Crystals of four elements: calculated density and mean nearest-neighbour distance

We calculated the density and mean nearest-neighbour distance of 13 crystals of four elements using rev-vdW-DF2 as implemented in CP2K 2026.2, and the results are collected in the following table.

```
crystal      structure  density (g/cm³)  mean nearest-neighbour distance (Å)
WMoTeSe3          P3m1              8.0                                2.595
NbSi5Ge3C3        P3m1              4.4                                2.169
NbReSe3S          P3m1              7.3                                2.533
Zn3TeSeS          Imm2              5.0                                2.467
AlGa2AsP2       C222_1              3.9                                2.402
V2WMo2C5          R-3m              9.0                                2.128
Y6AlGaC2         Fm-3m              4.7                                2.631
HfTa2Si2Ge4         P2             10.0                                2.650
AlGaW2S8            Cm              5.3                                2.339
GeSnTeSe           R3m              5.7                                2.888
Ti2PdPtGe2       P-4m2              8.5                                2.580
Hf2Si4Ge3C3       P3m1              6.1                                2.129
GeSnPbC           P3m1              7.1                                2.492
```

The density is highest for HfTa2Si2Ge4 (10.0 g/cm³) and lowest for AlGa2AsP2 (3.9 g/cm³). The data do not reveal a clear dependence of the mean nearest-neighbour distance on the density. The 3 crystals that contain gallium have a mean density of 4.6 g/cm³, while the remaining ones average 7.1 g/cm³.